This memo covers 19 crystals that contain scandium. Their effective electron mass, formation energy and band gap were calculated with VASP 6.6.1 using PBEsol, and the results are tabulated below.

```
crystal,structure,electron mass (mₑ),formation energy (eV/atom),band gap (eV)
ScTaO4,Pmn2_1,0.87,-3.16,4.1
LaLuSc2O6,R32,0.66,-3.54,3.7
Y3ScO6,P3m1,1.19,-3.60,3.6
ScAl2B3N6,P31m,0.82,-0.98,3.5
ScInO3,R3,0.41,-2.56,3.0
ScTaO4,I-4m2,0.48,-3.27,2.7
Y2ScAlGa4N8,P3m1,0.23,-0.98,1.8
ScAlCdO4,R3m,0.32,-2.41,1.7
BaSc2HfO6,P4/mmm,0.58,-2.98,1.5
Y3Sc2Ga3N8,Cm,0.61,-1.25,1.4
Sc3Al2InN6,C2,0.45,-1.38,1.2
Sr3Sc2S6,I4/mmm,0.95,-1.99,1.1
ScGaN2,P2/m,0.35,-1.10,0.9
Sc4AlGaAs6,P3m1,0.13,-0.64,0.8
LiScSeS,P-6m2,1.03,-1.53,0.8
Y3Sc2B3N8,Pm,0.44,-1.05,0.8
ScInN2,Imma,0.15,-0.92,0.7
ScGa3In2N6,P3m1,0.14,-0.54,0.7
ScAgSe2,P2_12_12_1,0.86,-1.08,0.6
```

ScGa3In2N6 shows the highest formation energy in the table, at −0.54 eV/atom, whilst Y3ScO6 shows the lowest, at −3.60 eV/atom. Crystals whose band gap is larger mostly show a lower formation energy. Compare ScAl2B3N6 with Sr3Sc2S6: band gap 3.5 eV against 1.1 eV, formation energy −0.98 eV/atom against −1.99 eV/atom. Here the larger band gap comes with a higher formation energy, contrary to the tendency. Another exception concerns Y2ScAlGa4N8 and LiScSeS. Although Y2ScAlGa4N8 has the larger band gap of the two, 1.8 eV as opposed to 0.8 eV, its formation energy of −0.98 eV/atom is higher than the −1.53 eV/atom found for LiScSeS. Splitting the table, the 7 crystals that contain oxygen give a mean formation energy of −3.07 eV/atom and the others −1.12 eV/atom.

Band gaps calculated with PBEsol are usually smaller than measured ones.